## Calculated values: lattice parameter c and volume per atom of crystals of space group P6_3/mcm

For 7 crystals of space group P6_3/mcm, the table gives the lattice parameter c and volume per atom as calculated with PBE+D3(BJ) in CP2K 2026.2.

```
crystal	c (Å)	volume per atom (Å³)
Ba3C	7.3122	45.4
La5Pb3	6.9715	34.5
Ba3B	7.2700	47.9
Ba3Ge	7.6558	56.3
La5Ge3	6.8348	30.0
La5Sn3	6.9160	33.8
Ba3Si	7.5634	55.0
```

Ba3Ge has the largest lattice parameter c in the table (7.6558 Å), and La5Ge3 has the smallest lattice parameter c (6.8348 Å). Where the lattice parameter c is larger, the volume per atom is mostly larger as well. One exception is Ba3C, whose lattice parameter c (7.3122 Å) is larger than that of Ba3B (7.2700 Å) while its volume per atom (45.4 Å³) is smaller than that of Ba3B (47.9 Å³). For Ba3C 7.3122 Å, Ba3Si 7.5634 Å, Ba3Ge 7.6558 Å, where only one element changes down a group, each step increases the lattice parameter c. Crystals that contain lanthanum (3 in the table) average 6.9074 Å in lattice parameter c, the others 7.4504 Å.